Table of maximum atomic spin moment, formation energy and volume per atom for crystals of space group C2/m

This table holds the maximum atomic spin moment, formation energy and volume per atom that I calculated for 8 crystals of space group C2/m. The calculations were done with WC in SIESTA. The mean atomic mass is given by the formula and was not part of the calculations.

| crystal | max. spin moment of an atom (μB) | formation energy (eV/atom) | volume per atom (Å³) | mean atomic mass (u) |
|---|---|---|---|---|
| Mn3Cd2O8 | 2.7 | -1.7723 | 11.12 | 39.8 |
| Mn3Hg2O8 | 2.7 | -1.5741 | 11.44 | 53.4 |
| Mn3Zn2O8 | 2.7 | -1.8674 | 10.09 | 32.6 |
| Ca2Mn3O8 | 2.7 | -2.4664 | 11.38 | 28.7 |
| Mg2Mn3O8 | 2.7 | -2.2808 | 10.10 | 26.3 |
| Nb3VO8 | 1.8 | -2.7416 | 11.34 | 38.1 |
| Hf3VO8 | 1.0 | -3.3839 | 11.73 | 59.5 |
| Ti3VO8 | 0.8 | -3.1082 | 10.18 | 26.9 |

The largest value of volume per atom in this set, 11.73 Å³, is that of Hf3VO8. The smallest, 10.09 Å³, is that of Mn3Zn2O8. Sorting by mean atomic mass shows a tendency: the crystals with a higher mean atomic mass mostly have a larger volume per atom.

Mn3Cd2O8 and Ca2Mn3O8 are an exception. Mn3Cd2O8 has the higher mean atomic mass (39.8 u against 28.7 u). Yet its volume per atom is smaller, at 11.12 Å³ against 11.38 Å³. Down the group, the volume per atom grows from one member to the next: Mn3Zn2O8 10.09 Å³, Mn3Cd2O8 11.12 Å³, Mn3Hg2O8 11.44 Å³.